## Effective electron mass, volume per atom and formation energy in a set of crystals of space group P2_1/c

The effective electron mass, volume per atom and formation energy shown here for 12 crystals of space group P2_1/c were obtained by calculation, with PBEsol as the method and GPAW as the program.

| crystal | electron mass (mₑ) | volume per atom (Å³) | formation energy (eV/atom) |
|---|---|---|---|
| TiO2 | 1.80 | 9.580 | -3.09 |
| Cd2SiGeO6 | 0.23 | 9.791 | -1.70 |
| ScTaO4 | 0.65 | 11.822 | -3.22 |
| YTaO4 | 0.64 | 12.970 | -3.26 |
| FeAsS | 2.66 | 13.975 | -0.60 |
| SrLa2SnO6 | 0.51 | 15.473 | -2.76 |
| LuScAl2S6 | 1.38 | 19.552 | -1.42 |
| YCuSe2 | 0.22 | 20.285 | -1.26 |
| WSe3 | 0.32 | 22.525 | -0.08 |
| LuScAl2Se6 | 1.31 | 22.651 | -1.14 |
| BaGa2As2 | 0.34 | 25.327 | -0.65 |
| RbBSe3 | 0.90 | 26.316 | -0.55 |

The formation energy spans from -3.26 eV/atom for YTaO4 up to -0.08 eV/atom for WSe3. As a rule, though not a strict one, the crystals with a higher formation energy are also those with a larger volume per atom. The tendency does not always hold. For FeAsS the formation energy is -0.60 eV/atom, for YCuSe2 it is -1.26 eV/atom. The volume per atom of FeAsS is 13.975 Å³, which is smaller than the 20.285 Å³ of YCuSe2. The mean formation energy is -2.81 eV/atom for the 5 crystals that contain oxygen and -0.81 eV/atom for all the others.